## Calculated static permittivity, band gap, density and mean nearest-neighbour distance of crystals of two elements

The table lists the static permittivity, band gap, density and mean nearest-neighbour distance of 9 crystals of two elements. All values were calculated with PBE in VASP 6.6.1.

```
crystal	structure	static relative permittivity	band gap (eV)	density (g/cm³)	mean nearest-neighbour distance (Å)
MgSe	zinc blende	7.26	2.54	3.19	2.59
Al2O3	Pnnm	6.91	3.40	2.45	1.74
AlF3	ReO3 type	4.94	7.41	2.89	1.82
BP	zinc blende	9.29	1.24	2.95	1.97
Sc2O3	P6/mmm	14.72	1.41	3.05	2.13
Al2O3	I4/mmm	7.81	4.32	2.79	1.78
KF	rock salt	6.40	5.94	2.42	2.71
Al2S3	R-3c	15.78	2.44	2.85	2.39
NaCl	NiAs type	6.96	4.40	2.06	2.87
```

- There is a trend in the table. Crystals with a larger band gap tend to have a lower static permittivity.
- Compare Al2S3 with BP. The band gap is larger for Al2S3 (2.44 eV) than for BP (1.24 eV). But the static permittivity of Al2S3 (15.78) is higher than that of BP (9.29).
- The highest static permittivity belongs to Al2S3, with 15.78. The lowest static permittivity belongs to AlF3, with 4.94.